## The band gap and mean nearest-neighbour distance of selected crystals that contain oxygen, as calculated

What follows is a table of band gap and mean nearest-neighbour distance for 8 crystals that contain oxygen, computed with SIESTA at the RPBE level. The mean atomic mass is included for reference and comes from the formula, not from the calculations.

```
crystal    structure  band gap (eV)  mean atomic mass (u)  mean nearest-neighbour distance (Å)
ZrHfO4        P2_1/c            3.6                 55.62                               2.1129
SnO2          P6_222            1.6                 50.24                               1.9945
TiWO4           Pnc2            0.0                 49.28                               1.9665
BaTiO3           R3m            2.8                 46.64                               2.0538
Hf2Ti3O10       R-3m            1.5                 44.04                               2.0956
BaSrTi2O6       P4mm            1.8                 41.67                               2.0830
LiLaTi2O6      I-42m            2.0                 33.76                               2.0734
AlGaCO          P3m1            0.0                 31.18                               1.9529
```

A larger band gap mostly goes together with a larger mean nearest-neighbour distance in this set, with some exceptions. One departure from this trend is BaTiO3: its band gap of 2.8 eV is larger than that of Hf2Ti3O10 (1.5 eV), yet its mean nearest-neighbour distance, 2.0538 Å, is smaller than the 2.0956 Å of Hf2Ti3O10. With RPBE, calculated band gaps tend to come out smaller than the measured values.